**Band gaps of crystals of space group Pm that contain nitrogen**

The following table collects calculated band gaps for 8 crystals of space group Pm that contain nitrogen. We obtain them with WC in FLEUR. Before these calculations, the crystal structures were relaxed with PBEsol. The calculations do not produce the mean atomic mass. It follows from the formula.

| crystal | band gap (eV) | mean atomic mass (u) |
|---|---|---|
| Ti4NbRuC3N3 | 0.000 | 38.6 |
| Ti4Nb2C3N3 | 0.000 | 37.9 |
| Al2Ga2PN3 | 0.280 | 33.3 |
| Al3Ga5In2N10 | 0.734 | 40.0 |
| ZnAl2SnN4 | 0.782 | 36.8 |
| Al2B2PN3 | 1.175 | 18.6 |
| ZrZnAl2N4 | 2.426 | 33.3 |
| GaAl3N4 | 3.486 | 25.8 |

The mean atomic mass and the band gap tend to move in opposite directions: a higher mean atomic mass usually comes with a smaller band gap. Al3Ga5In2N10 runs against this tendency: its mean atomic mass is higher than that of Ti4Nb2C3N3 (40.0 u against 37.9 u), yet its band gap is larger (0.734 eV against 0.000 eV).